Table of volume per atom, maximum zone-centre phonon frequency without LO shift and bulk modulus for a set of crystals of space group P6_3mc

For 9 crystals of space group P6_3mc, the volume per atom, maximum zone-centre phonon frequency without LO shift and bulk modulus have been calculated with MACE-MPA-0, using MACE. The results are collected in the table below.

```json
[
  {"crystal": "BaGeO3", "volume per atom (Å³)": 14.95, "max. phonon at Γ, no LO shift (cm⁻¹)": 627.5, "bulk modulus (GPa)": 49.84},
  {"crystal": "Zn2HgS3", "volume per atom (Å³)": 22.31, "max. phonon at Γ, no LO shift (cm⁻¹)": 311.4, "bulk modulus (GPa)": 59.67},
  {"crystal": "TaCrAlC", "volume per atom (Å³)": 12.97, "max. phonon at Γ, no LO shift (cm⁻¹)": 550.8, "bulk modulus (GPa)": 194.18},
  {"crystal": "MgHgTe2", "volume per atom (Å³)": 35.85, "max. phonon at Γ, no LO shift (cm⁻¹)": 244.3, "bulk modulus (GPa)": 34.17},
  {"crystal": "TaSiC2", "volume per atom (Å³)": 12.47, "max. phonon at Γ, no LO shift (cm⁻¹)": 611.2, "bulk modulus (GPa)": 165.31},
  {"crystal": "Mg2HgS3", "volume per atom (Å³)": 24.54, "max. phonon at Γ, no LO shift (cm⁻¹)": 362.1, "bulk modulus (GPa)": 53.79},
  {"crystal": "TiAlWC", "volume per atom (Å³)": 13.37, "max. phonon at Γ, no LO shift (cm⁻¹)": 621.2, "bulk modulus (GPa)": 212.98},
  {"crystal": "ZrSiC2", "volume per atom (Å³)": 13.51, "max. phonon at Γ, no LO shift (cm⁻¹)": 659.1, "bulk modulus (GPa)": 146.60},
  {"crystal": "Ti2Cr2AlN3", "volume per atom (Å³)": 10.42, "max. phonon at Γ, no LO shift (cm⁻¹)": 515.1, "bulk modulus (GPa)": 191.12}
]
```

Crystals with a larger volume per atom tend to have a lower bulk modulus, although the relation is not strict. One departure from the trend concerns TiAlWC and TaSiC2. With a volume per atom of 13.37 Å³, TiAlWC lies above TaSiC2 at 12.47 Å³, but its bulk modulus, 212.98 GPa, is higher than that of TaSiC2, 165.31 GPa. For the 3 entries that contain aluminium, the mean bulk modulus amounts to 199.43 GPa, as against 84.90 GPa for the remainder.